Below are the minimum direct gap and ionisation energy for 14 films with (110) faces. I obtained every value from LDA calculations run in SIESTA.

| crystal | crystal structure | film | minimum direct gap (eV) | ionisation energy (eV) |
|---|---|---|---|---|
| SiO2(110) | C222_1 | 12.9 Å | 2.26 | 7.062 |
| Zr2Sn3O10(110) | – | 7 Å, Zr at the surface | 1.83 | 5.952 |
| Si3Ge(110) | Pmma | 4.1 Å, H-capped | 2.86 | 5.856 |
| CsTl2I3(110) | – | 10 Å, Tl at the surface | 1.89 | 5.693 |
| InAlN2(110) | I-42d | 9.9 Å | 1.36 | 5.498 |
| SiC(110) | zinc blende | 4.6 Å, H-capped | 2.86 | 5.412 |
| HgSe(110) | zinc blende | 13.0 Å | 0.44 | 5.410 |
| SrPbTe2(110) | – | 9 Å, Pb at the surface | 0.98 | 5.286 |
| MgGeAs2(110) | I-42d | 8.4 Å | 0.86 | 5.248 |
| Si(110) | diamond | 3.8 Å, H-capped | 2.06 | 5.220 |
| Cs5Br2Cl3(110) | – | 14 Å, Br at the surface | 4.42 | 5.202 |
| InAs(110) | zinc blende | 10.9 Å | 0.66 | 4.998 |
| CuBr(110) | zinc blende | 4.0 Å | 1.98 | 4.806 |
| MgO(110) | rock salt | 17.9 Å | 2.24 | 4.602 |

I looked for a trend between ionisation energy and minimum direct gap but found none that is clear in these data. I compared SiC(110) and HgSe(110), whose ionisation energy is almost the same at 5.412 eV and 5.410 eV. Their minimum direct gap, however, is clearly different, 2.86 eV for the first and 0.44 eV for the second. Of the crystals in the table, Cs5Br2Cl3(110) has the largest minimum direct gap (4.42 eV) and HgSe(110) the smallest minimum direct gap (0.44 eV).